I ran SevenNet-0 calculations in SevenNet for 12 films that contain lithium and collected their mean nearest-neighbour distance and surface energy in the table below.

```
crystal           crystal structure    film  mean nearest-neighbour distance (Å)  surface energy (J/m²)
LiC6(10-10)                  P6/mmm   7.5 Å                                1.496                    3.2
LiRh2As(110)                Heusler  10.3 Å                                2.525                    1.1
Li2ClF(110)                  P4/mmm  16.5 Å                                2.134                   -0.3
Li2Mg3Au(10-10)               P-3m1  12.0 Å                                2.805                    0.6
LiGaO2(11-20)                  R-3m   8.7 Å                                1.967                    1.3
LiAg(110)                 CsCl type   4.4 Å                                2.715                    0.6
Li5Mg(10-10)                  P-62m  13.7 Å                                2.981                    0.4
Li2Au3Sn(010)                  C2/m   6.3 Å                                2.753                    0.5
NaLiAl2O4(010)                 C2/m   4.3 Å                                1.913                    1.7
Li2TaNbO6(11-20)                R-3   7.7 Å                                1.946                    1.0
LiFeP(100)                   P4/nmm   3.7 Å                                2.256                    1.3
LiTaO3(11-20)                   R3c   7.8 Å                                1.910                    1.2
```

In general, a higher surface energy goes with a smaller mean nearest-neighbour distance in this set, with some exceptions. I find that Li2Mg3Au(10-10) and Li2ClF(110) break the tendency. Li2Mg3Au(10-10) has the higher surface energy (0.6 J/m² to -0.3 J/m²), while its mean nearest-neighbour distance, 2.805 Å, is larger than that of Li2ClF(110), 2.134 Å.